The table lists the density of states near the Fermi level and maximum atomic spin moment of 10 films with (010) faces. All values come from calculations with r2SCAN in the unnamed plane-wave code. The calculations use crystal structures relaxed beforehand with another method, PBEsol.

```
crystal	crystal structure	film	DOS within 0.2 eV of the Fermi level (states/eV per atom)	max. spin moment of an atom (μB)
GdY5(010)	Amm2	3.6 Å	1.18	7.69
Mn2CoNiP2(010)	P2_1/m	6.8 Å	0.48	3.48
Fe3CoNiPd(010)	Cm	7.2 Å	0.76	3.16
FeCoNi(010)	–	9 Å, Fe at the surface	0.89	3.06
AlFeCo(010)	–	8 Å, Al at the surface	0.52	2.72
CrW2MoN4(010)	Cm	7.1 Å	0.40	1.91
CoNiB(010)	Ima2	9.8 Å	0.60	1.65
Co3B(010)	Pnma	9.8 Å	0.71	1.65
Nb2VWO8(010)	Cmm2	6.8 Å	0.31	1.50
TiRuO4(010)	–	13 Å, O at the surface	0.34	1.11
```

GdY5(010) shows the highest density of states near the Fermi level in the table, at 1.18 states/eV per atom, while Nb2VWO8(010) shows the lowest density of states near the Fermi level, at 0.31 states/eV per atom. The table shows a tendency for the maximum atomic spin moment to be larger when the density of states near the Fermi level is higher. Compared with Mn2CoNiP2(010), Co3B(010) has a higher density of states near the Fermi level (0.71 states/eV per atom against 0.48 states/eV per atom) and still a maximum atomic spin moment that is smaller (1.65 μB against 3.48 μB).